For 11 crystals of two elements we calculated the minimum direct gaps with HSE03 in VASP, and the table collects the results. These calculations use structures that were relaxed with a different method, PBE. The mean atomic mass is not a calculated result. It follows directly from the formula.

| crystal | structure | mean atomic mass (u) | minimum direct gap (eV) |
|---|---|---|---|
| RuTe2 | Pa-3 | 118.8 | 0.8 |
| BaSe2 | I4/mmm | 98.4 | 1.9 |
| GaSb | wurtzite | 95.7 | 0.3 |
| CdSe | zinc blende | 95.7 | 1.3 |
| HfO2 | fluorite | 70.2 | 5.1 |
| GaP | wurtzite | 50.3 | 1.9 |
| ZnO | rock salt | 40.7 | 3.3 |
| ScN | P6_3/mmc | 29.5 | 2.1 |
| MgO | wurtzite | 20.2 | 4.7 |
| SiC | zinc blende | 20.0 | 5.5 |
| BN | wurtzite | 12.4 | 9.6 |

Roughly speaking, the crystals with the higher mean atomic mass are the ones with the smaller minimum direct gap, though there are exceptions. One pair that breaks the pattern is HfO2 and ScN. The mean atomic mass of HfO2 is 70.2 u and that of ScN is 29.5 u, yet the minimum direct gap of HfO2, 5.1 eV, is larger than the 2.1 eV of ScN. Of all the crystals here, BN has the largest minimum direct gap, at 9.6 eV, and GaSb has the smallest, at 0.3 eV.